We look at 8 crystals of space group Imm2 that contain selenium in this table. The transverse speed of sound and shear modulus were calculated with PBEsol, using GPAW. Mean atomic mass comes straight from the chemical formula, not from the calculations.

| crystal | transverse speed of sound (km/s) | mean atomic mass (u) | shear modulus (GPa) |
|---|---|---|---|
| Ta2SeC | 3.36 | 113.22 | 150.0 |
| Cd3Te2Se | 1.60 | 111.90 | 14.9 |
| ZnCdHgSe3 | 1.66 | 102.55 | 17.9 |
| Cd5TeSe2S2 | 1.74 | 91.17 | 16.4 |
| Zn3Te2Se | 2.13 | 88.39 | 25.7 |
| ZnCd2Se3 | 1.86 | 87.85 | 19.2 |
| MgZn2Se3 | 2.21 | 65.33 | 22.4 |
| Mg3TeSeS | 2.09 | 51.92 | 13.9 |

In most cases a higher transverse speed of sound goes with a higher shear modulus. Mg3TeSeS and ZnCdHgSe3 break the pattern. Mg3TeSeS has the higher transverse speed of sound, at 2.09 km/s against 1.66 km/s. Its shear modulus, 13.9 GPa, is lower than the 17.9 GPa of ZnCdHgSe3. Ta2SeC has the highest shear modulus in the table, at 150.0 GPa. Mg3TeSeS has the lowest shear modulus, at 13.9 GPa.

Keep in mind that these calculations do not show whether every crystal here can be made. Some of them exist only on paper.